### Computed band gaps of selected crystals of space group Cm

The table lists the band gaps of 12 crystals of space group Cm, calculated with PBEsol+D3(BJ) in GPAW 26.7.0. Geometries come from an earlier relaxation with PBE. Mean atomic mass is taken from the formula, not from the calculations.

| crystal | mean atomic mass (u) | band gap (eV) |
|---|---|---|
| Mg2SiSnO6 | 29 | 2.362 |
| AlGa3O6 | 33 | 2.354 |
| Zn2Al3InO8 | 32 | 2.027 |
| Mg2Cd3Te4S | 93 | 1.021 |
| Ga2AsP | 61 | 0.803 |
| Al2Ga2InAs4P | 64 | 0.651 |
| Zn3HgSe2S2 | 77 | 0.634 |
| Al3SbAs2 | 59 | 0.584 |
| Al2GaIn2As4P | 68 | 0.467 |
| AlGa2In2Sb5 | 100 | 0.000 |
| GaIn3Sb4 | 113 | 0.000 |
| In2AsP | 84 | 0.000 |

In most cases, the mean atomic mass is lower where the band gap is larger. Mg2Cd3Te4S runs against this: its band gap is larger than that of Al3SbAs2 (1.021 eV against 0.584 eV), yet its mean atomic mass is higher (93 u against 59 u). Of the listed crystals, 3 contain oxygen. Their mean band gap is 2.248 eV, against 0.462 eV for the remainder.